For this comparison I took 15 crystals of space group Fm-3m and calculated their bulk modulus, transverse speed of sound and density with SevenNet-0, using SevenNet.

| crystal | bulk modulus (GPa) | transverse speed of sound (km/s) | density (g/cm³) |
|---|---|---|---|
| Ca6TiO8 | 101.9 | 4.37 | 3.219 |
| ZrTaCl6 | 34.2 | 2.43 | 3.325 |
| Cs2SiF6 | 13.6 | 1.07 | 3.642 |
| CaNb2O6 | 187.4 | 4.67 | 4.199 |
| Sr2CuAsO6 | 118.6 | 2.99 | 5.778 |
| Ba2LiRuO6 | 86.1 | 2.59 | 5.856 |
| BaSrNb2O6 | 169.4 | 3.47 | 6.005 |
| Ba2LaAsO6 | 129.7 | 3.01 | 6.336 |
| ZrV3 | 135.2 | 1.49 | 6.423 |
| SrTi2PbO6 | 166.0 | 3.75 | 6.517 |
| Ba2TiTaO6 | 153.8 | 3.31 | 7.257 |
| ScPb2SbO6 | 146.2 | 3.01 | 8.200 |
| TaAlPb2O6 | 175.1 | 2.91 | 9.609 |
| HfTiIr6 | 280.4 | 1.80 | 18.944 |
| HfFeIr6 | 306.9 | 2.00 | 19.512 |

HfFeIr6 has the highest density here (19.512 g/cm³), while Ca6TiO8 sits at the other end with 3.219 g/cm³. The bulk modulus and the density largely move in step: the higher the one, the higher the other, as a rule. CaNb2O6 and ZrV3 break the pattern. With 187.4 GPa, CaNb2O6 has the higher bulk modulus (against 135.2 GPa for ZrV3), while its density of 4.199 g/cm³ is lower than the 6.423 g/cm³ of ZrV3. A second exception involves BaSrNb2O6 and ScPb2SbO6: BaSrNb2O6 has the higher bulk modulus (169.4 GPa against 146.2 GPa), yet its density of 6.005 g/cm³ is lower than the 8.200 g/cm³ of ScPb2SbO6.